**Transverse speed of sound and volume per atom for crystals of three elements**

14 crystals of three elements are listed below with their transverse speed of sound and volume per atom. All values were calculated with LDA in CP2K 2026.2.

```
crystal,structure,transverse speed of sound (km/s),volume per atom (Å³)
Hg2SeS,R-3m,1.60,21.058
Ca4As2O,I4/mmm,3.64,21.551
Cd2TeSe,Pmn2_1,1.64,30.396
ScInN2,P-4m2,2.91,14.520
LaNi2Cu3,Cmmm,2.57,14.109
Ge4TeSe3,R3m,2.35,22.744
AgGaS2,I-42d,2.17,20.474
ZnCo3C,Pm-3m,3.87,9.785
Sc3AlN4,P-43m,3.81,12.896
CaHgO2,R-3m,1.59,16.498
MgSiN2,P3m1,5.33,10.690
KBiO3,cubic perovskite,3.31,14.835
ZnGeN2,R-3m,3.77,9.234
Cd3SeS2,I-4m2,1.83,25.412
```

Cd2TeSe has the largest volume per atom in the table (30.396 Å³), and ZnGeN2 has the smallest volume per atom (9.234 Å³). In most cases, the transverse speed of sound is lower where the volume per atom is larger. One case against the trend: for Ge4TeSe3 the volume per atom is 22.744 Å³ and the transverse speed of sound is 2.35 km/s, for CaHgO2 the volume per atom is 16.498 Å³ and the transverse speed of sound is 1.59 km/s. The larger volume per atom here comes with the higher transverse speed of sound. Likewise, Ca4As2O has a larger volume per atom than LaNi2Cu3 (21.551 Å³, 14.109 Å³), and still its transverse speed of sound of 3.64 km/s is higher than the 2.57 km/s found for LaNi2Cu3. Of the listed crystals, 4 contain selenium. Their mean volume per atom is 24.902 Å³, against 14.459 Å³ for the remainder.